**Crystals that contain potassium: calculated band gap, formation energy and mean nearest-neighbour distance**

Calculations with LDA in SIESTA give the band gap, formation energy and mean nearest-neighbour distance listed below for 10 crystals that contain potassium.

```
crystal	structure	band gap (eV)	formation energy (eV/atom)	mean nearest-neighbour distance (Å)
KLi3Nb4O12	R3	2.8	-3.009	1.96
K8Si3SnO12	Pm	3.2	-2.413	2.03
KNbO3	Amm2	1.6	-3.001	2.09
KInSeO	Pmm2	0.0	-1.217	2.33
KCuAs	P6_3/mmc	0.0	-0.158	2.67
KLiSe	P4/nmm	2.7	-1.359	2.80
K2ZnHgAs2	P-6m2	0.0	-0.406	2.84
KNaLi2Te2	Pmma	2.1	-1.094	2.94
K4Mg4Sb3As	I4mm	1.2	-0.685	3.02
KBi2	cubic Laves	0.0	-0.340	3.52
```

Crystals with a higher formation energy tend to have a smaller band gap. One exception concerns KLiSe and KNbO3. The formation energy is higher for KLiSe (-1.359 eV/atom) than for KNbO3 (-3.001 eV/atom), while the band gap of KLiSe, at 2.7 eV, is larger than that of KNbO3, at 1.6 eV. For the 4 crystals that contain oxygen, the formation energy averages -2.410 eV/atom. The other crystals average -0.674 eV/atom.